### Mean nearest-neighbour distance, longitudinal speed of sound, band gap and density of crystals that contain gallium

We calculated the mean nearest-neighbour distance, longitudinal speed of sound, band gap and density of 11 crystals that contain gallium. The method was r2SCAN, and the program was the unnamed code.

```
crystal         structure  mean nearest-neighbour distance (Å)  longitudinal speed of sound (km/s)  band gap (eV)  density (g/cm³)
Cr4AlGa            P4/nmm                                 2.44                                7.21          0.000              6.9
Ga2InAs3           P6_3mc                                 2.49                                4.65          0.295              5.4
Ga3InSbP3             R3m                                 2.45                                5.20          0.555              4.7
Ga4Cu2P2SeS3           C2                                 2.32                                5.55          0.730              4.5
GaIn3P4                Pm                                 2.46                                5.16          1.068              4.6
Ga3AlAs4            P-4m2                                 2.45                                5.28          1.288              4.9
AlGa2As3            I-4m2                                 2.45                                5.35          1.384              4.7
Al2GaAs2P            P3m1                                 2.41                                6.13          1.619              3.8
LuGaO3             P6_3cm                                 1.98                                6.04          3.352              8.2
TaGaO4           I4_1/amd                                 1.84                                6.86          4.248              7.9
Sr3TaGa3Si2O14       P321                                 1.84                                5.82          4.707              5.1
```

Cr4AlGa has the highest longitudinal speed of sound in the table, 7.21 km/s. Ga2InAs3 has the lowest, 4.65 km/s. The table shows a trend. When the mean nearest-neighbour distance is larger, the longitudinal speed of sound is mostly lower. Sr3TaGa3Si2O14 and Cr4AlGa are a counterexample. With 2.44 Å against 1.84 Å, Cr4AlGa has the larger mean nearest-neighbour distance. But its longitudinal speed of sound is higher: 7.21 km/s, against 5.82 km/s for Sr3TaGa3Si2O14. Group the crystals that contain indium. There are 3 of them, with a mean longitudinal speed of sound of 5.00 km/s. The others average 6.03 km/s.